# Computed substitution energy, distance to the site's neighbours and change in volume per atom of point defects in crystals that contain gallium

We calculated the substitution energy, distance to the site's neighbours and change in volume per atom of 11 point defects in crystals that contain gallium with SevenNet-l3i5+D3(BJ) in SevenNet 0.13.0. The table reports the results.

<table>
<tr><th>crystal</th><th>crystal structure</th><th>defect</th><th>substitution energy (eV)</th><th>mean distance to neighbours (Å)</th><th>change in volume (%)</th></tr>
<tr><td>BaGa4Se7</td><td>Pc</td><td>I-doped, cell of 24 atoms</td><td>0.34</td><td>2.77</td><td>4.0</td></tr>
<tr><td>Ga2In2Se3S</td><td>P3m1</td><td>Zn-doped, cell of 32 atoms</td><td>0.44</td><td>2.52</td><td>0.2</td></tr>
<tr><td>GaCo3SnS2</td><td>R-3m</td><td>Zn-doped, cell of 28 atoms</td><td>0.58</td><td>2.67</td><td>0.1</td></tr>
<tr><td>GaInAsP</td><td>R3m</td><td>Ge-doped, cell of 32 atoms</td><td>0.79</td><td>2.45</td><td>0.3</td></tr>
<tr><td>Ga2TeS2</td><td>I4_1md</td><td>Sn-doped, cell of 30 atoms</td><td>0.85</td><td>2.60</td><td>1.3</td></tr>
<tr><td>GaSe</td><td>P-6m2</td><td>Fe-doped, cell of 32 atoms</td><td>1.47</td><td>2.37</td><td>-0.6</td></tr>
<tr><td>YGa2InN4</td><td>I-4</td><td>Ca-doped, cell of 32 atoms</td><td>1.67</td><td>2.29</td><td>-0.1</td></tr>
<tr><td>ZnGa2S4</td><td>P-42m</td><td>As-doped, cell of 28 atoms</td><td>1.68</td><td>2.38</td><td>0.6</td></tr>
<tr><td>Ga4InN5</td><td>I-4</td><td>P-doped, cell of 30 atoms</td><td>1.92</td><td>2.23</td><td>3.7</td></tr>
<tr><td>GaCuSe2</td><td>I-42d</td><td>Ru-doped, cell of 32 atoms</td><td>2.07</td><td>2.40</td><td>-0.7</td></tr>
<tr><td>GaAlN2</td><td>R3m</td><td>Mg-doped, cell of 28 atoms</td><td>2.55</td><td>2.06</td><td>1.7</td></tr>
</table>

Where the distance to the site's neighbours is larger, the substitution energy is usually lower. Ru-doped GaCuSe2 and Ca-doped YGa2InN4 form an exception. The distance to the site's neighbours of Ru-doped GaCuSe2 (2.40 Å) is larger than that of Ca-doped YGa2InN4 (2.29 Å). Even so, the substitution energy of Ru-doped GaCuSe2 (2.07 eV) is higher than that of Ca-doped YGa2InN4 (1.67 eV). Averaged over the 3 crystals that contain nitrogen, the substitution energy is 2.05 eV. For the remaining crystals the mean is 1.03 eV. The substitution energy ranges from 0.34 eV for I-doped BaGa4Se7 to 2.55 eV for Mg-doped GaAlN2. All defects considered here carry no charge. Their energies are given for exchange of atoms with the pure elements.